# Computed elastic constant C11 and elastic constant C44 for crystals that contain hafnium

Listed are 13 crystals that contain hafnium with their elastic constant C11 and elastic constant C44, each calculated with PET-OMAD-S in UPET.

```
crystal    structure  C11 (GPa)  C44 (GPa)
Hf4VC5          R-3m     472.76      195.0
HfTiNbC3        I4mm     468.16      136.8
HfTaN2         P-6m2     494.14      135.5
HfTaV2N4        P3m1     516.11      131.7
HfV3N4         Pm-3m     645.63      126.6
Zr3HfAlN3      P-6m2     318.69      125.9
HfNb3N4        Pm-3m     645.78      114.8
Hf4Ti2CN5      P-3m1     459.99      114.4
Zr3Hf3WN7       I4mm     429.13       82.5
Hf2Au         I4/mmm     179.71       82.3
Ba2HfO4       I4/mmm     232.50       44.8
Zr5Hf         P6/mmm     163.45       22.6
HfTaC            R3m     292.28       16.4
```

A higher elastic constant C44 mostly goes with a higher elastic constant C11. An exception is HfTiNbC3: its elastic constant C44 is higher than that of HfNb3N4 (136.8 GPa against 114.8 GPa), yet its elastic constant C11 is lower (468.16 GPa against 645.78 GPa).

The elastic constant C11 ranges from 163.45 GPa for Zr5Hf to 645.78 GPa for HfNb3N4. A mean elastic constant C11 of 501.35 GPa holds for the 7 crystals that contain nitrogen, and one of 301.48 GPa for the others. HfV3N4 and Zr3HfAlN3 have nearly the same elastic constant C44, 126.6 GPa and 125.9 GPa, but clearly different values of elastic constant C11, 645.63 GPa and 318.69 GPa.